Crystals that contain boron: Young's modulus, mean nearest-neighbour distance and elastic constant C44

Below are Young's modulus, mean nearest-neighbour distance and elastic constant C44 of 12 crystals that contain boron. All values come from r2SCAN+rVV10 calculations in VASP.

| crystal | Young's modulus (GPa) | mean nearest-neighbour distance (Å) | C44 (GPa) |
|---|---|---|---|
| BAs (P-6m2) | 99.4 | 1.9440 | 5 |
| B2PN (P-6m2) | 120.1 | 1.6798 | 9 |
| InBSbP (R3m) | 121.7 | 2.1936 | 39 |
| BPO4 (I-4) | 149.3 | 1.4739 | 74 |
| Sc3PbB (Pm-3m) | 170.3 | 2.5283 | 65 |
| LuB6 (Pm-3m) | 175.3 | 1.8066 | 21 |
| BN (R3m) | 251.3 | 1.4446 | 7 |
| BP (zinc blende) | 393.4 | 1.9602 | 200 |
| MoB2 (P6/mmm) | 428.9 | 1.9639 | 153 |
| NbB2 (P6/mmm) | 498.6 | 2.0145 | 215 |
| HfB2 (P6/mmm) | 585.1 | 2.0408 | 277 |
| VB2 (P6/mmm) | 603.7 | 1.9125 | 237 |

HfB2 has the highest elastic constant C44 in the table, 277 GPa. The lowest elastic constant C44, 5 GPa, belongs to BAs. A higher Young's modulus generally goes with a higher elastic constant C44 in this set. One exception is BN compared with InBSbP: its Young's modulus is higher (251.3 GPa against 121.7 GPa), but its elastic constant C44 is lower (7 GPa against 39 GPa).